## Table of gap between filled and empty levels and maximum shift of a host atom for point defects in crystals that contain nitrogen

This table covers 10 point defects in crystals that contain nitrogen. Their gap between filled and empty levels and maximum shift of a host atom were calculated with r2SCAN using VASP.

```
crystal   crystal structure                                              defect  gap between filled and empty levels (eV)  max. shift of a host atom (Å)
Si3Sn3N8                 Pm   Si-on-Sn antisite (site 2 of 3), cell of 28 atoms                                     2.086                            0.4
Sc3InN4               Pm-3m          N vacancy (next to 6 Sc), cell of 31 atoms                                     0.000                            0.1
NaNO2                  Imm2                   Na interstitial, cell of 33 atoms                                     0.000                            0.4
Si3N4                P6_3/m                   Si interstitial, cell of 29 atoms                                     1.350                            0.3
YSc2N3                 C2/m           N vacancy (site 3 of 4), cell of 23 atoms                                     0.000                            0.1
NaH2N                  Fddd                   Na interstitial, cell of 33 atoms                                     0.000                            1.1
AlIn5N6                P3m1          In vacancy (site 4 of 5), cell of 35 atoms                                     0.037                            0.2
GaIn3N4                P3m1                    H interstitial, cell of 33 atoms                                     0.000                            0.6
GaAlN2                   Cm           N vacancy (site 2 of 6), cell of 35 atoms                                     0.181                            0.1
YSc4N5                 C2/m  N vacancy (next to 5 Sc and 1 Y), cell of 29 atoms                                     0.000                            0.1
```

The 3 crystals that contain scandium have a mean maximum shift of a host atom of 0.1 Å. The others average 0.4 Å. Across these crystals, maximum shifts of a host atom and gaps between filled and empty levels vary without evident connection.